Crystals of space group I4/mmm that contain nickel: volume per atom and elastic constant C44

For this comparison I took 8 crystals of space group I4/mmm that contain nickel and calculated their volume per atom and elastic constant C44 with PET-OMat-S, using UPET.

| crystal | volume per atom (Å³) | C44 (GPa) |
|---|---|---|
| NiAuSn | 17.86 | 24 |
| NiAgSn | 17.25 | 37 |
| ThNi2Si2 | 15.87 | 82 |
| NiCuSn | 15.03 | 63 |
| TaAl2Ni | 14.85 | 33 |
| NiAgRu2 | 13.93 | 85 |
| Al2Ni | 13.34 | 97 |
| Ni2Cu2Ru | 11.90 | 99 |

If I sort the table by elastic constant C44, Ni2Cu2Ru comes out on top at 99 GPa and NiAuSn at the bottom at 24 GPa. Crystals with a higher elastic constant C44 mostly turn out to have a smaller volume per atom. The tendency does not hold for ThNi2Si2 compared with TaAl2Ni. Although the elastic constant C44 of ThNi2Si2 is higher (82 GPa against 33 GPa), its volume per atom, 15.87 Å³, is larger than the 14.85 Å³ of TaAl2Ni. Splitting the table in two, I get a mean elastic constant C44 of 41 GPa for the 3 crystals that contain tin and of 79 GPa for the rest. In the series NiCuSn 63 GPa, NiAgSn 37 GPa, NiAuSn 24 GPa, one element is replaced by its heavier neighbour in the same group each time, and the elastic constant C44 goes down each time.